**Results for point defects in crystals that contain cobalt: maximum atomic spin moment and density of states near the Fermi level**

The following table presents the maximum atomic spin moment and density of states near the Fermi level of 12 point defects in crystals that contain cobalt, as calculated with PBE using SIESTA. Prior to these calculations, the structures were relaxed with PBEsol.

```
crystal     crystal structure                                                               defect  max. spin moment of an atom (μB)  DOS within 0.4 eV of the Fermi level (states/eV per atom)
NbCo2             cubic Laves                                         Nb vacancy, cell of 23 atoms                              0.01                                                       1.43
CoNi2RuGe4                 Pm                           Co vacancy (site 2 of 2), cell of 31 atoms                              0.24                                                       0.41
LaCoSi                 P4/nmm                                     H interstitial, cell of 25 atoms                              0.32                                                       0.68
Al2CoNi                P4/mmm                                           Zn-doped, cell of 32 atoms                              0.50                                                       0.48
TaCo2                    R-3m  Ta vacancy, +1% biaxial strain in the (111) plane, cell of 23 atoms                              0.60                                                       1.40
NbCo3              Cu3Au type                                         Nb vacancy, cell of 31 atoms                              1.06                                                       1.02
TiCo2Sn               Heusler                                                               25% Ni                              1.13                                                       0.68
Co2Cu                   P-3m1                                           Zn-doped, cell of 27 atoms                              1.56                                                       0.85
CoNiPt                   P3m1                                                               25% Cu                              1.84                                                       1.10
Co3Ni3Pt2                Pmmm                                                             16.7% Pd                              1.86                                                       1.19
Co2Pt3Ir                P-3m1                                                             16.7% Pd                              1.89                                                       1.20
FeCoNiPt                 Pmmm                                                               25% Cu                              2.98                                                       0.74
```

The values given here reveal no systematic dependence of the density of states near the Fermi level on the maximum atomic spin moment.